What you see in the table are the formation energies of 11 crystals that contain germanium, calculated with PBE using VASP 6.6.1. Keep in mind that the mean atomic mass comes from the formula, not from the calculations.

\begin{tabular}{lrr}
\hline
crystal & mean atomic mass (u) & formation energy (eV/atom) \\
\hline
Ge13Sn3 (Cm) & 81 & 0.04 \\
Zr6Ni16Ge7 (Fm-3m) & 69 & -0.60 \\
ZrTi3Si3Ge (Pm) & 49 & -0.74 \\
Ta2Co3Ge (P6\_3/mmc) & 102 & -0.34 \\
Pd2GeBi (Cm) & 124 & -0.24 \\
Si5GeSn2C4 (Pm) & 42 & 0.61 \\
Si4Ge2SnC (Cm) & 49 & 0.27 \\
SrHfRu2Ge2 (Pmn2\_1) & 102 & -0.36 \\
Ga3Ni5Ge2 (Cmcm) & 65 & -0.36 \\
Ge2BiSbTe4Se (Cm) & 118 & -0.12 \\
Zr2SiGeTe8 (Pmmm) & 109 & -0.23 \\
\hline
\end{tabular}

The mean atomic mass and the formation energy seem unrelated for these crystals, at least in any way the table makes clear. For the 3 crystals that contain tin, the formation energy averages 0.31 eV/atom, compared with -0.37 eV/atom for the remaining ones. The formation energy is highest for Si5GeSn2C4 (0.61 eV/atom) and lowest for ZrTi3Si3Ge (-0.74 eV/atom).